We calculated the densities of states near the Fermi level of 8 crystals of the NiAs type with r2SCAN+rVV10, using VASP, and list them in the table. All structures had been relaxed with r2SCAN before the properties were calculated with a different method. The column with the mean atomic mass comes from the formula of each crystal, not from the calculations.

| crystal | mean atomic mass (u) | DOS within 0.2 eV of the Fermi level (states/eV per atom) |
|---|---|---|
| SiC | 20 | 0.082 |
| AlP | 29 | 0.121 |
| RhB | 57 | 0.125 |
| NiAs | 67 | 0.475 |
| CoAs | 67 | 0.591 |
| NiSe | 69 | 0.637 |
| PdTe | 117 | 0.473 |
| IrAs | 134 | 0.517 |

The highest density of states near the Fermi level belongs to NiSe (0.637 states/eV per atom) and the lowest to SiC (0.082 states/eV per atom). The density of states near the Fermi level and the mean atomic mass largely go together: a higher density of states near the Fermi level usually comes with a higher mean atomic mass. One exception is CoAs, which has a higher density of states near the Fermi level than PdTe (0.591 states/eV per atom against 0.473 states/eV per atom) but a lower mean atomic mass (67 u against 117 u). The same departure appears when NiSe is set against IrAs, since NiSe has the higher density of states near the Fermi level of the two (0.637 states/eV per atom versus 0.517 states/eV per atom) while its mean atomic mass is lower, at 69 u as opposed to 134 u. For NiAs and PdTe, the densities of states near the Fermi level nearly agree at 0.475 states/eV per atom and 0.473 states/eV per atom, while the mean atomic masses, 67 u and 117 u, are clearly apart.